# Crystals of space group Pm that contain selenium, calculated band gaps

The table lists the band gaps of 7 crystals of space group Pm that contain selenium, as calculated with LDA in VASP. The calculations were done on structures that had previously been relaxed with rVV10. No calculation is needed for the mean atomic mass, which is given by the formula.

```
crystal,mean atomic mass (u),band gap (eV)
Ge4TeSeSO,68,0.306
WMo3Se12,89,0.296
CrMoSe6,78,0.000
HgSnTeSe,131,0.000
Ge3SnTeSe3,88,0.526
ZnSnTeSe,98,0.000
GeSnTeSe,99,0.389
```

No clear relation between mean atomic mass and band gap is seen in this table. The mean atomic mass of WMo3Se12, 89 u, is close to that of Ge3SnTeSe3, 88 u. The band gap, however, is 0.296 eV for WMo3Se12 and 0.526 eV for Ge3SnTeSe3. The mean band gap is 0.407 eV for the 3 crystals that contain germanium and 0.074 eV for all others.